The table below lists the formation energy, mean nearest-neighbour distance and density of states near the Fermi level of 6 crystals that contain tellurium, as calculated with revPBE in GPAW.

| crystal | structure | formation energy (eV/atom) | mean nearest-neighbour distance (Å) | DOS within 0.2 eV of the Fermi level (states/eV per atom) |
|---|---|---|---|---|
| Cd2TeSe | R-3m | -0.3487 | 2.957 | 0.31 |
| YTe | zinc blende | -0.9234 | 2.990 | 0.71 |
| PdPtTe2 | P-3m1 | -0.2812 | 2.827 | 0.54 |
| YTe | rock salt | -1.2966 | 3.100 | 0.62 |
| YTe | WC type | -1.2886 | 3.134 | 1.37 |
| YTe | NiAs type | -1.3213 | 3.119 | 0.76 |

Crystals with a larger mean nearest-neighbour distance mostly have a higher density of states near the Fermi level as well. Cd2TeSe and PdPtTe2 run against this tendency. Although Cd2TeSe has the larger mean nearest-neighbour distance (2.957 Å, compared with 2.827 Å for PdPtTe2), its density of states near the Fermi level of 0.31 states/eV per atom is lower than the 0.54 states/eV per atom of PdPtTe2.